Results for crystals that contain germanium: band gaps

Using GPAW 26.7.0 at the HSE06@PBE level, we obtain the band gaps of 11 crystals that contain germanium, listed in the table. A relaxation with r2SCAN precedes these calculations and fixes the structures. The formula fixes the mean atomic mass, so this column is not a calculated result.

| crystal | structure | mean atomic mass (u) | band gap (eV) |
|---|---|---|---|
| SiGeO4 | P2 | 27.45 | 6.368 |
| Si3Ge2SnN8 | Pm | 32.88 | 4.027 |
| GeO2 | Cc | 34.88 | 5.465 |
| GeO2 | Fd-3m | 34.88 | 4.857 |
| Ge3N4 | P31c | 39.13 | 3.717 |
| Si3Ge | C2 | 39.22 | 1.584 |
| MgGeAsP | P-4 | 50.71 | 1.948 |
| CdGeP2 | I-42d | 61.75 | 1.551 |
| Ge2SeS | P4/nmm | 64.07 | 0.953 |
| GeSnSe4 | I-4 | 84.54 | 2.260 |
| BaHgGeSe4 | Ama2 | 103.78 | 2.220 |

Sorting by mean atomic mass, we find that the band gap mostly falls as the mean atomic mass rises. A comparison of GeSnSe4 and Si3Ge runs against this tendency. GeSnSe4 has the higher mean atomic mass of the two (84.54 u against 39.22 u), while its band gap (2.260 eV) is larger than that of Si3Ge (1.584 eV). SiGeO4 gives the largest band gap, 6.368 eV. At the other end, Ge2SeS gives 0.953 eV.